### Formation energy and mean nearest-neighbour distance of crystals of space group P-4m2 that contain phosphorus

For 14 crystals of space group P-4m2 that contain phosphorus, the formation energy and mean nearest-neighbour distance were calculated with PET-MAD-S 1.6. The calculations were run in UPET 0.3.1, and the results are collected in the table below. Mean atomic masses are taken from the formula of each crystal.

| crystal | mean atomic mass (u) | formation energy (eV/atom) | mean nearest-neighbour distance (Å) |
|---|---|---|---|
| Cu2PF | 44.3 | -0.517 | 2.17 |
| ZnSiP2 | 38.9 | -0.366 | 2.30 |
| In2PN | 68.7 | -0.130 | 2.30 |
| AlGa3P4 | 45.0 | -0.575 | 2.36 |
| Al2GaInP4 | 45.3 | -0.578 | 2.40 |
| ZnPbP2 | 83.6 | -0.086 | 2.45 |
| YGaP2 | 55.1 | -0.745 | 2.49 |
| In4AsP3 | 78.4 | -0.373 | 2.57 |
| Zn2PbP2 | 80.0 | 0.060 | 2.60 |
| In2SbP | 95.6 | -0.253 | 2.65 |
| Sn2PbP2 | 101.3 | 0.144 | 2.78 |
| Cd2PbP2 | 98.8 | 0.073 | 2.78 |
| Hg2PbP2 | 134.1 | 0.315 | 2.82 |
| RbCaInP2 | 60.5 | -0.688 | 2.88 |

The formation energy ranges from -0.745 eV/atom for YGaP2 to 0.315 eV/atom for Hg2PbP2. In general, the mean atomic mass rises with the formation energy, though not in every case. The tendency does not hold for ZnSiP2 and RbCaInP2: ZnSiP2 has the higher formation energy, -0.366 eV/atom against -0.688 eV/atom, but a lower mean atomic mass, 38.9 u against 60.5 u. Cu2PF and YGaP2 likewise do not follow the tendency. With -0.517 eV/atom, Cu2PF has a higher formation energy than YGaP2, which reaches -0.745 eV/atom. The mean atomic mass of Cu2PF is nonetheless lower, at 44.3 u against 55.1 u.